The table below lists the lattice parameter a, density of states near the Fermi level and density of 6 crystals of space group P4_2/mmc that contain arsenic, all calculated with PBEsol in VASP 6.6.1.

| crystal | a (Å) | DOS within 0.2 eV of the Fermi level (states/eV per atom) | density (g/cm³) |
|---|---|---|---|
| CuPbAs | 4.50 | 0.216 | 7.4 |
| LiPbAs | 4.87 | 0.226 | 5.9 |
| AgPbAs | 4.88 | 0.251 | 7.9 |
| AgSnAs | 4.90 | 0.309 | 6.6 |
| NaPbAs | 5.25 | 0.281 | 5.6 |
| KPbAs | 5.69 | 0.581 | 5.1 |

The lattice parameter a ranges from 4.50 Å for CuPbAs up to 5.69 Å for KPbAs. Most of the time, the crystals whose density of states near the Fermi level is higher are also the ones whose lattice parameter a is larger. This does not hold for AgSnAs and NaPbAs, though: the density of states near the Fermi level of AgSnAs is higher (0.309 states/eV per atom compared with 0.281 states/eV per atom), yet its lattice parameter a is smaller than that of NaPbAs (4.90 Å compared with 5.25 Å).